Each of the 16 crystals of space group Pmm2 in this table has its Debye temperature, Poisson's ratio, minimum optical phonon frequency and estimated Vickers hardness from a PBEsol calculation run in the unnamed plane-wave code.

```
crystal      elastic Debye temperature (K)  Poisson's ratio  min. optical phonon at Γ (cm⁻¹)  estimated Vickers hardness (GPa)
Si7Ge                               566.20           0.2278                              103                              9.12
Al3BAsP3                            525.28           0.2703                               79                              7.72
Al2Ga4AsP5                          433.53           0.2541                               61                              7.37
Al5InP6                             466.75           0.2793                               66                              6.51
Ga6Sb3AsP2                          306.09           0.2522                               42                              5.67
AlGaSbP                             337.83           0.2627                               73                              5.62
Si5Sn3                              337.23           0.2703                               39                              5.52
GaInAsP                             309.33           0.2722                               67                              5.50
Al2In4AsP5                          328.79           0.2887                               47                              5.28
AlGa3Sb3P                           288.80           0.2585                               47                              5.08
Al6Sb5P                             304.25           0.2720                               48                              4.68
GaIn5SbP5                           277.29           0.2951                               32                              4.53
AlGa2InSb4                          241.56           0.2690                               38                              4.12
Ga2In2Sb3As                         228.09           0.2796                               38                              3.86
In6Sb3AsP2                          222.68           0.2996                               31                              3.58
In6Sb5P                             203.51           0.2958                               32                              3.25
```

Where the estimated Vickers hardness is higher, the Poisson's ratio is usually lower. One pair that goes against it is Al5InP6 and AlGa3Sb3P. Although Al5InP6 has the higher estimated Vickers hardness, 6.51 GPa compared with 5.08 GPa, its Poisson's ratio of 0.2793 is higher than the 0.2585 of AlGa3Sb3P. GaInAsP and AlGa2InSb4 break the pattern as well. At 5.50 GPa, GaInAsP has the higher estimated Vickers hardness of the two, compared with 4.12 GPa for AlGa2InSb4, and its Poisson's ratio is nevertheless higher, at 0.2722 against 0.2690. Among the 8 crystals that contain indium, the mean Poisson's ratio is 0.2849, compared with 0.2585 among the others. Of all the crystals listed, In6Sb3AsP2 has the highest Poisson's ratio (0.2996) and Si7Ge the lowest Poisson's ratio (0.2278).